**Films with (100) faces: density of states near the Fermi level, work function, maximum atomic spin moment and mean nearest-neighbour distance**

This table contains calculated values of the density of states near the Fermi level, work function, maximum atomic spin moment and mean nearest-neighbour distance for 10 films with (100) faces. The calculations were made with PBE in the unnamed code.

\begin{tabular}{lrrrrrr}
\hline
crystal & crystal structure & film & DOS within 0.2 eV of the Fermi level (states/eV per atom) & work function (eV) & max. spin moment of an atom (μB) & mean nearest-neighbour distance (Å) \\
\hline
LiLaVO4(100) & P4/nmm & 3.8 Å & 0.34 & 2.61 & 0.673 & 1.929 \\
TiFeB2(100) & Pmn2\_1 & 6.0 Å & 0.56 & 4.29 & 1.091 & 1.962 \\
NbMnGe4(100) & C2/m & 12.6 Å & 0.57 & 4.48 & 2.164 & 2.642 \\
Mn2AlSb(100) & P2\_1 & 14.8 Å & 0.69 & 4.28 & 3.292 & 2.564 \\
CoCu2O3(100) & – & 8 Å, Co at the surface & 0.74 & 5.21 & 2.185 & 1.861 \\
LuMnCoSi2(100) & I-4m2 & 3.9 Å & 0.79 & 4.01 & 3.185 & 2.414 \\
AlFe6AsN2(100) & I-42m & 10.4 Å & 0.87 & 4.14 & 1.825 & 1.966 \\
VCrPt4(100) & C2/m & 8.4 Å & 0.93 & 4.99 & 3.062 & 2.645 \\
CoCu(100) & C2/m & 8.2 Å & 0.95 & 4.82 & 1.709 & 2.431 \\
FeCo(100) & Cmmm & 5.6 Å & 1.09 & 4.08 & 2.933 & 2.369 \\
\hline
\end{tabular}

Sorting by the work function does not bring the mean nearest-neighbour distance into any recognisable order.